### Volume per atom and density across crystals that contain antimony

The volume per atom and density in this table come from PBE calculations in the unnamed code and cover 9 crystals that contain antimony.

| crystal | structure | volume per atom (Å³) | density (g/cm³) |
|---|---|---|---|
| HgSb2 | I4/mmm | 36.86 | 6.669 |
| InSb2As3 | Fd-3m | 36.52 | 4.418 |
| Zr2SbH | P-6m2 | 17.71 | 7.155 |
| InSb | Pmm2 | 29.78 | 6.596 |
| GaIn3Sb2N2 | Cmm2 | 22.85 | 6.228 |
| KSi2Sb3 | P6/mmm | 26.81 | 4.754 |
| Zn2SbO4 | P4/mmm | 16.49 | 4.554 |
| SiSbTe2 | P6/mmm | 32.36 | 5.197 |
| BiSb2O2 | P6/mmm | 32.05 | 5.020 |

Density ranges from 4.418 g/cm³ for InSb2As3 up to 7.155 g/cm³ for Zr2SbH. Knowing the density of a crystal here tells you little about its volume per atom. The density follows from two numbers: the mean atomic mass and the volume per atom. Dividing the first (in u) by the second (in Å³) and multiplying by 1.6605 gives g/cm³.